# Crystals that contain lanthanum, calculated density and volume per atom

This page collects calculated density and volume per atom for 15 crystals that contain lanthanum. The calculations used PET-MAD-S 1.6 in UPET. Note on the mass column: these values come from the formulas, not from the calculations.

```
crystal    structure  mean atomic mass (u)  density (g/cm³)  volume per atom (Å³)
La4BiSb         I4mm                147.73             7.33                  33.5
LaAs       rock salt                106.92             6.10                  29.1
La2Se2S        P-6m2                 93.56             4.47                  34.8
La2Be3Sb4      P-6m2                 87.99             4.92                  29.7
LaGa6          Pm-3m                 79.61             4.69                  28.2
LaFe2Ge2      I4/mmm                 79.17             7.62                  17.3
La2Br3Cl3         Pm                 77.99             4.45                  29.1
La2Br3Cl3        P-6                 77.99             4.46                  29.0
La2SeO2        P-3m1                 77.76             6.26                  20.6
LaTaP2Cl2       R-3m                 75.45             5.36                  23.4
LiLaGa3        I-4m2                 71.00             5.96                  19.8
LaAl3Cu         I4mm                 56.68             4.82                  19.5
LaHO2         P2_1/m                 42.98             5.34                  13.4
LaYAl2O6       I-42m                 37.78             5.98                  10.5
KLaC2O6           Cm                 29.80             3.69                  13.4
```

- A higher mean atomic mass mostly goes with a larger volume per atom here.
- The tendency does not hold for LaFe2Ge2 compared with LaTaP2Cl2. LaFe2Ge2 has the higher mean atomic mass, 79.17 u against 75.45 u. Its volume per atom of 17.3 Å³ is still smaller than the 23.4 Å³ of LaTaP2Cl2.
- The comparison of LaGa6 with La2Br3Cl3 (Pm) gives one more exception. Here LaGa6 has the higher mean atomic mass of the two, at 79.61 u compared with 77.99 u. But LaGa6 has a smaller volume per atom, at 28.2 Å³ compared with 29.1 Å³ for La2Br3Cl3 (Pm).
- The mean atomic mass of LaGa6 (79.61 u) is close to that of LaFe2Ge2 (79.17 u). The volume per atom, however, is 28.2 Å³ for LaGa6 and 17.3 Å³ for LaFe2Ge2.
- La2Se2S has the largest volume per atom here (34.8 Å³). LaYAl2O6 has the smallest (10.5 Å³).

Calculations like these do not show which crystals can be made. A few of the crystals listed exist only on paper.